### The band gaps of crystals that contain oxygen as calculated

I used SIESTA with LDA to calculate the band gaps of 11 crystals that contain oxygen. The table collects the results. All calculations start from structures that I relaxed earlier with PBEsol. No calculation was needed for the mean atomic mass, since the formula fixes it.

| crystal | band gap (eV) | mean atomic mass (u) |
|---|---|---|
| TaMnSe2O2 (Cmmm) | 0.0 | 71 |
| IrO2 (rutile) | 0.0 | 75 |
| Si2GeSnO8 (Cmm2) | 2.2 | 31 |
| CaCO3 (R-3c) | 4.9 | 20 |
| Ba2ZnO3 (C2/c) | 2.9 | 65 |
| Ba2Sr2RhIrO8 (Amm2) | 0.0 | 62 |
| CaCdS2O8 (Amm2) | 3.3 | 29 |
| Sr2ZrNbO6 (P4/mmm) | 0.0 | 46 |
| ZnSnO2 (R3m) | 0.2 | 54 |
| Y2Si3N4O3 (P-42_1m) | 2.7 | 31 |
| CrPtO2 (C2/m) | 0.0 | 70 |

In most pairs of crystals, the one with the higher mean atomic mass has the smaller band gap. One deviation concerns Ba2ZnO3 and Sr2ZrNbO6: with 65 u against 46 u, Ba2ZnO3 has the higher mean atomic mass, yet its band gap, 2.9 eV, is larger than the 0.0 eV of Sr2ZrNbO6. I expect the band gaps from LDA to be smaller than measured ones, as is usual for this method.